Crystals that contain phosphorus: Poisson's ratio and longitudinal speed of sound

Here are 9 crystals that contain phosphorus with their Poisson's ratio and longitudinal speed of sound. The values come from PET-MAD-S 1.6+D3(BJ) calculations run in UPET 0.3.1.

```
crystal        structure  Poisson's ratio  longitudinal speed of sound (km/s)
Ga3In2P5              C2             0.26                                5.41
Al4SbAsP2           Pmm2             0.26                                6.03
Ga6Cu2AsP3Te4       Fmm2             0.27                                4.54
Al2B3As2P3            Cm             0.20                                7.75
RuP2                Pnnm             0.16                                7.14
AlGa4P5              I-4             0.25                                6.22
In3AsP2             Imm2             0.31                                4.45
AlIn2As2P             Cm             0.29                                4.73
In10SbAsP8            Pm             0.31                                4.47
```

On the whole, longitudinal speed of sound goes down as Poisson's ratio goes up: where the Poisson's ratio is higher, the longitudinal speed of sound tends to be lower. Compare Al2B3As2P3 and RuP2: Al2B3As2P3 has a Poisson's ratio of 0.20 and RuP2 one of 0.16, so Al2B3As2P3 has the higher Poisson's ratio. Its longitudinal speed of sound is higher, though: 7.75 km/s for Al2B3As2P3, 7.14 km/s for RuP2. Mean Poisson's ratio: 0.29 for the 4 crystals that contain indium, 0.23 for all others.